**The distance to the site's neighbours and substitution energy of calcium-doped crystals**

For 7 calcium-doped crystals, the distance to the site's neighbours and substitution energy come from calculations with SevenNet-l3i5 in SevenNet. The table collects them.

```
crystal  crystal structure                      defect  mean distance to neighbours (Å)  substitution energy (eV)
LiNbO2            P6_3/mmc  Ca-doped, cell of 32 atoms                             2.25                    -0.698
SrZrPI                 R3m  Ca-doped, cell of 28 atoms                             2.80                    -0.002
YSb            zinc blende  Ca-doped, cell of 32 atoms                             3.10                    -0.686
KLaF4               Pmn2_1  Ca-doped, cell of 24 atoms                             2.28                    -0.504
ZnS               wurtzite  Ca-doped, cell of 36 atoms                             2.65                    -1.707
InSb           zinc blende  Ca-doped, cell of 32 atoms                             3.00                    -0.702
BaO              NiAs type  Ca-doped, cell of 36 atoms                             2.60                    -0.121
```

The distance to the site's neighbours is largest for Ca-doped YSb (3.10 Å) and smallest for Ca-doped LiNbO2 (2.25 Å). Here the distance to the site's neighbours and the substitution energy seem unrelated. Neither tracks the other in a clear way. We consider neutral defects only. Their energies assume that atoms are exchanged with the pure elements.